# Band gaps calculated for crystals of four elements

Using GPAW with LDA, we computed the band gaps of 11 crystals of four elements. The results are listed in the table. For the geometry, structures that had previously been relaxed with PBE were used. Unlike the other columns, the mean atomic mass did not come from the calculations, since it follows from the formula alone.

```
crystal	structure	mean atomic mass (u)	band gap (eV)
YGeSbS4	I-4m2	58.79	0.2
CoIrSiGe	P2_1	87.97	0.0
MgZnCdO3	Cm	41.68	0.9
CdHgSeS	R3m	106.01	0.0
Sr2HfRuO6	C2/m	55.08	0.0
Hf2TiSiO8	Cmm2	46.74	2.0
HfSiGeS6	P2	52.40	1.3
YTaSi2O8	I-4m2	37.83	3.2
HfAlN2F	P-6m2	50.50	1.8
TiAlNiRu	P4mm	58.65	0.0
AlInSbAs	R3m	84.62	0.0
```

Crystals with a larger band gap tended to have a lower mean atomic mass. An exception to this was YGeSbS4: its band gap (0.2 eV) was larger than that of Sr2HfRuO6 (0.0 eV), but its mean atomic mass (58.79 u) was higher than that of Sr2HfRuO6 (55.08 u). HfAlN2F and MgZnCdO3 likewise went against the tendency. In our results HfAlN2F showed the larger band gap (1.8 eV versus 0.9 eV) together with a higher mean atomic mass (50.50 u versus 41.68 u). Averaged over the 4 crystals that contain silicon, the band gap was 1.6 eV. For the other crystals it was 0.4 eV.

Whether each of these crystals can be made was not shown by these calculations, and a few of them exist only on paper.